Values of mean nearest-neighbour distance and c-axis Drude plasma energy were computed with PBEsol in the unnamed plane-wave code for 11 crystals of space group P4/nmm. They are listed below.

```
crystal	mean nearest-neighbour distance (Å)	c-axis Drude plasma energy (eV)
InCu	2.6406	9.809
InCu2	2.5584	8.760
AlAg	2.7840	7.029
GaAu	2.5912	6.653
LaRuSi	2.6341	4.032
LaRuC	2.3961	3.602
ZrS	2.5916	3.420
TaVN	2.1059	3.146
MoSiGe	2.5957	2.618
ZrRuN	2.1172	2.013
NaAlGe	2.7772	0.431
```

The mean nearest-neighbour distance is largest for AlAg (2.7840 Å) and smallest for TaVN (2.1059 Å). The values show no clear connection between mean nearest-neighbour distance and c-axis Drude plasma energy. The mean nearest-neighbour distance of AlAg is 2.7840 Å and that of NaAlGe is 2.7772 Å, almost equal. Their c-axis Drude plasma energies differ clearly, 7.029 eV against 0.431 eV.